Computed values for point defects in crystals that contain mercury: distance to the site's neighbours and change in volume per atom

Here we turn to 15 point defects in crystals that contain mercury, whose distance to the site's neighbours and change in volume per atom were calculated with SevenNet-l3i5+D3(BJ). All calculations were made in SevenNet 0.13.0, and the table below sets out the results.

\begin{tabular}{lrrrr}
\hline
crystal & crystal structure & defect & mean distance to neighbours (Å) & change in volume (\%) \\
\hline
HgCdSe2 & P-4m2 & 12.5\% Bi & 2.82 & 2.62 \\
MgCdHgTe3 & P3m1 & Na-doped, cell of 24 atoms & 2.89 & 1.38 \\
Zn4Hg4SeS7 & P3m1 & 4.76\% Bi & 2.79 & 1.26 \\
Cu2HgSiSe4 & I-4 & Ge-doped, cell of 32 atoms & 2.42 & 0.75 \\
Cu6Hg3As4S12 & R3 & P-doped, cell of 25 atoms & 2.32 & 0.09 \\
HgS & P3\_221 & Tl-doped, cell of 24 atoms & 2.80 & -0.19 \\
HgO & Pnma & F-doped, cell of 32 atoms & 2.27 & -0.38 \\
Cd3Hg3Te4Se2 & P3m1 & Ag-doped, cell of 36 atoms & 2.70 & -0.60 \\
HgSe & P3\_221 & S-doped, cell of 24 atoms & 2.45 & -0.67 \\
HgCdTe2 & R3m & Ga-doped, cell of 28 atoms & 2.67 & -1.09 \\
Zn3Hg3Te5S & P3m1 & 16.7\% Cu & 2.58 & -1.25 \\
Ag2HgSiTe2Se2 & C2 & Li-doped, cell of 32 atoms & 2.62 & -1.41 \\
CdHgS2 & P-4m2 & Zn-doped, cell of 32 atoms & 2.35 & -1.72 \\
KHgSb & P6\_3/mmc & 25\% Se & 2.83 & -2.27 \\
MgHg3Te4 & I-42m & P-doped, cell of 32 atoms & 2.47 & -2.69 \\
\hline
\end{tabular}

In this set of crystals, knowing the change in volume per atom tells us little about the distance to the site's neighbours. The two show no clear connection. The distance to the site's neighbours spans a range from 2.27 Å for F-doped HgO up to 2.89 Å for Na-doped MgCdHgTe3.